### Films with (001) faces: computed work function and density of states near the Fermi level

Below you find the work function and density of states near the Fermi level for 9 films with (001) faces. The numbers are calculated values. We used PW91 in Quantum ESPRESSO. Before these calculations, the structures had been relaxed with PBEsol.

\begin{tabular}{lrrrr}
\hline
crystal & crystal structure & film & work function (eV) & DOS within 0.2 eV of the Fermi level (states/eV per atom) \\
\hline
Zr2Ag(001) & I4/mmm & 6.0 Å & 3.876 & 1.749 \\
WMo(001) & Pmmm & 6.7 Å & 4.769 & 0.875 \\
SnSb(001) & rock salt & 15.2 Å & 4.220 & 0.514 \\
HfN(001) & rock salt & 4.5 Å & 2.931 & 0.470 \\
Ga2Cu(001) & P4/mmm & 17.3 Å & 4.693 & 0.375 \\
ZrN(001) & rock salt & 11.4 Å & 2.317 & 0.343 \\
AlPt(001) & P2\_13 & 9.7 Å & 4.529 & 0.327 \\
ScB12(001) & Fm-3m & 11.1 Å & 5.432 & 0.158 \\
ScP(001) & rock salt & 10.5 Å & 4.403 & 0.126 \\
\hline
\end{tabular}

The work function spans a range from 2.317 eV for ZrN(001) to 5.432 eV for ScB12(001). Sort the crystals by the work function, and the density of states near the Fermi level shows no clear pattern.